**Table of estimated Vickers hardness, elastic constant C33 and transverse speed of sound: crystals that contain nitrogen**

Using SevenNet 0.13.0, the estimated Vickers hardness, elastic constant C33 and transverse speed of sound of 6 crystals that contain nitrogen were calculated with SevenNet-0+D3(BJ). The results are set out in the table below.

```json
[
  {"crystal": "AlN", "structure": "wurtzite", "estimated Vickers hardness (GPa)": 15.3, "C33 (GPa)": 326.7, "transverse speed of sound (km/s)": 5.6},
  {"crystal": "AlGa4N5", "structure": "R3m", "estimated Vickers hardness (GPa)": 13.7, "C33 (GPa)": 372.8, "transverse speed of sound (km/s)": 4.0},
  {"crystal": "GaN", "structure": "wurtzite", "estimated Vickers hardness (GPa)": 13.2, "C33 (GPa)": 333.5, "transverse speed of sound (km/s)": 3.8},
  {"crystal": "AlGa3In2N6", "structure": "P3m1", "estimated Vickers hardness (GPa)": 11.0, "C33 (GPa)": 317.0, "transverse speed of sound (km/s)": 3.5},
  {"crystal": "InN", "structure": "wurtzite", "estimated Vickers hardness (GPa)": 7.1, "C33 (GPa)": 189.9, "transverse speed of sound (km/s)": 2.6},
  {"crystal": "Sn3N4", "structure": "P6_3/m", "estimated Vickers hardness (GPa)": 4.2, "C33 (GPa)": 214.5, "transverse speed of sound (km/s)": 2.2}
]
```

By and large, elastic constant C33 and transverse speed of sound rise together in this table, with a higher elastic constant C33 usually meaning a higher transverse speed of sound. An exception is AlGa4N5: its elastic constant C33 is higher than that of AlN (372.8 GPa against 326.7 GPa), yet its transverse speed of sound is lower (4.0 km/s against 5.6 km/s).

Dividing the table into the 3 crystals that contain gallium and those that do not gives mean elastic constant C33 values of 341.1 GPa and 243.7 GPa respectively. In the series AlN 326.7 GPa, GaN 333.5 GPa, InN 189.9 GPa, only one element changes, moving down its group, but the elastic constant C33 neither rises nor falls all the way.